**A survey of lattice parameter b, lattice parameter c and mean nearest-neighbour distance in crystals of space group Cmmm that contain nitrogen**

All entries in the table below, the lattice parameter b, lattice parameter c and mean nearest-neighbour distance of 6 crystals of space group Cmmm that contain nitrogen, are results of calculations with r2SCAN-L performed in VASP.

```
crystal   b (Å)   c (Å)  mean nearest-neighbour distance (Å)
Y3ZrN4   9.5874  3.3846                                2.361
HfW2N    8.2387  3.1002                                2.159
Y3HfN4   9.5495  3.3678                                2.340
HfTi2N   8.4499  3.0494                                2.115
HfMo2N   8.3016  3.1282                                2.150
Y3TiN4   9.4117  3.3372                                2.301
```

The lattice parameter b spans a range from 8.2387 Å for HfW2N to 9.5874 Å for Y3ZrN4. On the whole, the lattice parameter c is larger in crystals whose lattice parameter b is larger, although not in every case.

The tendency breaks down for HfTi2N and HfW2N: HfTi2N has the larger lattice parameter b of the two (8.4499 Å against 8.2387 Å), yet its lattice parameter c (3.0494 Å) is smaller than that of HfW2N (3.1002 Å). No simple group trend appears in Y3TiN4 9.4117 Å, Y3ZrN4 9.5874 Å, Y3HfN4 9.5495 Å: as one element moves down its group, the lattice parameter b does not change monotonically.